Effective electron mass, minimum direct gap, volume per atom and effective hole mass of crystals that contain titanium

Below you'll find 10 crystals that contain titanium with their effective electron mass, minimum direct gap, volume per atom and effective hole mass. These are calculated values. The method was PBEsol, run in VASP.

| crystal | structure | electron mass (mₑ) | minimum direct gap (eV) | volume per atom (Å³) | hole mass (mₑ) |
|---|---|---|---|---|---|
| ZrTiO4 | I4_1/a | 1.92 | 3.28 | 10.63 | 1.7 |
| Ca2TiSnO6 | Pmm2 | 1.75 | 3.26 | 12.54 | 1.6 |
| SrCaTi2O6 | Imm2 | 0.72 | 2.27 | 11.47 | 1.8 |
| ZrTiSn2O6 | R3m | 1.30 | 2.20 | 13.36 | 0.7 |
| Li2La2Ti3O10 | I4/mmm | 0.58 | 2.20 | 11.36 | 1.5 |
| BaTiO3 | C222_1 | 0.69 | 1.98 | 13.03 | 2.1 |
| TiNbAlO6 | P4_2nm | 1.24 | 1.87 | 10.29 | 1.9 |
| CaTiPb2O6 | P4mm | 0.39 | 1.78 | 13.99 | 0.7 |
| TiSnN2 | Ima2 | 0.50 | 1.11 | 14.81 | 0.4 |
| ZrTiPb2S6 | Amm2 | 0.46 | 0.93 | 23.86 | 0.6 |

The volume per atom of ZrTiPb2S6 is the largest here, 23.86 Å³. The volume per atom of TiNbAlO6 is the smallest, 10.29 Å³. Effective hole mass and volume per atom mostly move in opposite directions. Where the effective hole mass is larger, the volume per atom is usually smaller. BaTiO3 and ZrTiO4 go against this. BaTiO3 has the larger effective hole mass, 2.1 mₑ against 1.7 mₑ. Yet its volume per atom is larger, 13.03 Å³ against 10.63 Å³. The mean volume per atom is 15.95 Å³ for the 3 crystals that contain zirconium. It is 12.50 Å³ for all others.